## Maximum atomic spin moment, volume per atom and formation energy in a set of crystals of three elements

The table below lists the maximum atomic spin moment, volume per atom and formation energy of 9 crystals of three elements, as calculated with PBE in VASP.

| crystal | structure | max. spin moment of an atom (μB) | volume per atom (Å³) | formation energy (eV/atom) |
|---|---|---|---|---|
| Sr2Mn3P4 | Ibam | 1.78 | 18.8 | -0.742 |
| LuNiSi3 | Cmmm | 0.00 | 15.9 | -0.656 |
| Lu5NiPb3 | P6_3/mcm | 0.00 | 25.5 | -0.476 |
| Ti4CrAs | P4/mcc | 0.00 | 16.3 | -0.258 |
| Al12FeNi | Amm2 | 0.00 | 15.2 | -0.166 |
| YFe2Co | R-3m | 2.36 | 15.2 | -0.113 |
| TaVC2 | P3m1 | 0.37 | 12.6 | -0.041 |
| SrV12Mn16 | I-42m | 3.07 | 13.0 | 0.096 |
| Cr6AuGe4 | R-3m | 0.00 | 13.9 | 0.135 |

As the volume per atom increases, the formation energy mostly decreases. Not every pair follows this pattern. For Cr6AuGe4 the volume per atom is 13.9 Å³ and for TaVC2 it is 12.6 Å³, so Cr6AuGe4 has the larger volume per atom, yet the formation energy of Cr6AuGe4, 0.135 eV/atom, is higher than the -0.041 eV/atom of TaVC2. The highest formation energy is found for Cr6AuGe4 and the lowest for Sr2Mn3P4.